## Overview of minimum direct gap, electron affinity and ionisation energy in films with (11-20) faces

For 7 films with (11-20) faces, the table gives the minimum direct gap, electron affinity and ionisation energy calculated with rev-vdW-DF2 in CP2K 2026.2. PBEsol was used beforehand to relax the crystal structures.

```
crystal            crystal structure    film  minimum direct gap (eV)  electron affinity (eV)  ionisation energy (eV)
Al3InSb3As(11-20)                R3m  17.3 Å                    0.474                     4.3                     4.8
CdHgTeSe(11-20)                  R3m   4.5 Å                    1.429                     3.9                     5.4
Al2AsP(11-20)                    R3m   7.9 Å                    1.606                     4.5                     5.8
Al2GaAs2P(11-20)                P3m1   4.0 Å                    2.076                     3.9                     5.8
Cd2SeS(11-20)                    R3m   4.2 Å                    1.982                     4.0                     6.0
Ga3AlN4(11-20)                  P3m1   7.9 Å                    1.863                     4.1                     6.0
NaTaO3(11-20)                    R3c  11.0 Å                    3.068                     3.7                     6.8
```

As a rule, a larger minimum direct gap goes with a higher ionisation energy in this table, though not in every case. Not every pair follows this. For Al2GaAs2P(11-20), the minimum direct gap is larger than for Ga3AlN4(11-20) (2.076 eV against 1.863 eV), but the ionisation energy is lower (5.8 eV against 6.0 eV).

Of all entries, NaTaO3(11-20) has the largest minimum direct gap, at 3.068 eV, and Al3InSb3As(11-20) the smallest, at 0.474 eV. Of the crystals in the table, 3 contain arsenic. Their mean minimum direct gap is 1.385 eV, while the remaining ones average 2.086 eV.